The values in the table were not taken from experiment but calculated with r2SCAN in VASP: they gave the minimum direct gap and effective electron mass of 13 crystals of space group P3m1 that contain oxygen. The structures used here had first been relaxed with a different method, PBE. The column for mean atomic mass did not come from the calculations. It was worked out from the formula.

```
crystal,minimum direct gap (eV),mean atomic mass (u),electron mass (mₑ)
Ba2SrTi3O9,3.0,43,1.376
LaLuO3,4.9,72,1.171
LaScO3,4.1,46,0.999
LuYO3,4.9,62,0.809
MgGeO2,1.9,32,0.624
ZnSnO2,0.9,54,0.598
MgZn2SnO4,0.8,42,0.493
LuBiO3,2.4,86,0.413
BaSrCaMgSn2O8,2.6,47,0.388
YGaO3,1.7,41,0.301
MgZn3O4,1.5,36,0.240
Mg3Zn3Cd2O8,1.1,39,0.240
MgZn2CdO4,0.8,41,0.212
```

The effective electron mass was largest for Ba2SrTi3O9 and smallest for MgZn2CdO4, with values of 1.376 mₑ and 0.212 mₑ. The table showed a tendency for the effective electron mass to be larger in crystals whose minimum direct gap was larger. This did not hold for MgZn3O4 and MgZn2SnO4. Although the minimum direct gap was larger for MgZn3O4 (1.5 eV) than for MgZn2SnO4 (0.8 eV), the effective electron mass of MgZn3O4 (0.240 mₑ) was smaller than that of MgZn2SnO4 (0.493 mₑ). Averaged over the 6 crystals that contain magnesium, the effective electron mass was 0.366 mₑ. The remaining crystals averaged 0.810 mₑ.